# Results for crystals of four elements: Young's modulus, elastic constant C33 and elastic constant C13

In this experiment the Young's modulus, elastic constant C33 and elastic constant C13 of 7 crystals of four elements were computed with MACE-MPA-0, and MACE was used for all runs. The table collects the results.

| crystal | structure | Young's modulus (GPa) | C33 (GPa) | C13 (GPa) |
|---|---|---|---|---|
| Mg2ZnCuO4 | P4mm | 169.2 | 170.52 | 137.94 |
| LuAl2BiO6 | P4/mmm | 289.0 | 330.84 | 123.80 |
| Zn2AlInO5 | P6_3/mmc | 138.0 | 269.40 | 111.69 |
| Al3In2As3P2 | R3m | 79.3 | 133.40 | 41.86 |
| BeCd3Se2S2 | P3m1 | 48.4 | 110.78 | 37.10 |
| KZn4SbO3 | P-6m2 | 65.4 | 62.63 | 23.57 |
| NbCrSiC | P4/mmm | 141.6 | 169.47 | 5.26 |

In most pairs of crystals, the one with the higher Young's modulus also has the higher elastic constant C33. Compare Mg2ZnCuO4 with Zn2AlInO5: although Mg2ZnCuO4 has the higher Young's modulus, 169.2 GPa as opposed to 138.0 GPa, its elastic constant C33 (170.52 GPa) is lower than that of Zn2AlInO5 (269.40 GPa).

The 4 crystals that contain oxygen have a mean Young's modulus of 165.4 GPa, the others one of 89.8 GPa. In the Young's modulus column, the top value is found for LuAl2BiO6 and the bottom value for BeCd3Se2S2, 289.0 GPa and 48.4 GPa respectively.